### Calculated mean nearest-neighbour distance, formation energy and density of crystals of three elements

The table below lists the mean nearest-neighbour distance, formation energy and density of 13 crystals of three elements, which I calculated with HSE06 in the unnamed code. The mean atomic mass is taken from the formula, so it is not a calculated result like the rest of the table.

```
crystal   structure  mean nearest-neighbour distance (Å)  formation energy (eV/atom)  mean atomic mass (u)  density (g/cm³)
ScHfSb       P4/nmm                                 2.95                       -0.77                   115            8.366
Hf3NbN4        Pmmm                                 2.22                       -1.59                    86           12.542
Ba2SrS3        Immm                                 3.10                       -2.31                    76            4.079
GaCuSe2       I-42d                                 2.43                       -0.64                    73            5.455
LuWO4          Cmmm                                 1.98                       -2.60                    70            9.332
ScTaN2     P6_3/mmc                                 2.20                       -1.81                    63            9.923
Y3MgO         Pm-3m                                 2.62                       -1.25                    61            4.517
Hf3TiO8        Immm                                 2.01                       -3.48                    59            8.203
TiCo2Si2     I4/mmm                                 2.30                       -0.46                    44            5.961
HfTi3O8        Immm                                 1.95                       -3.27                    38            5.735
CaZrF6        Fm-3m                                 2.04                       -4.03                    31            2.610
LiNbO3          R3c                                 1.91                       -2.66                    30            4.664
Ti2N2O       I4/mmm                                 1.88                       -2.11                    28            3.333
```

I find the largest mean nearest-neighbour distance for Ba2SrS3, at 3.10 Å, and the smallest for Ti2N2O, at 1.88 Å. Broadly, I see mean nearest-neighbour distance and mean atomic mass rising and falling together here, in the sense that a larger mean nearest-neighbour distance tends to come with a higher mean atomic mass. Compare TiCo2Si2 and LuWO4. The mean nearest-neighbour distance is 2.30 Å for TiCo2Si2 and 1.98 Å for LuWO4, the mean atomic mass 44 u and 70 u. Here the crystal with the larger mean nearest-neighbour distance has the lower mean atomic mass, contrary to the trend. Another exception I want to point out is Y3MgO against Hf3NbN4: Y3MgO has the larger mean nearest-neighbour distance (2.62 Å versus 2.22 Å), but its mean atomic mass of 61 u is lower than the 86 u of Hf3NbN4.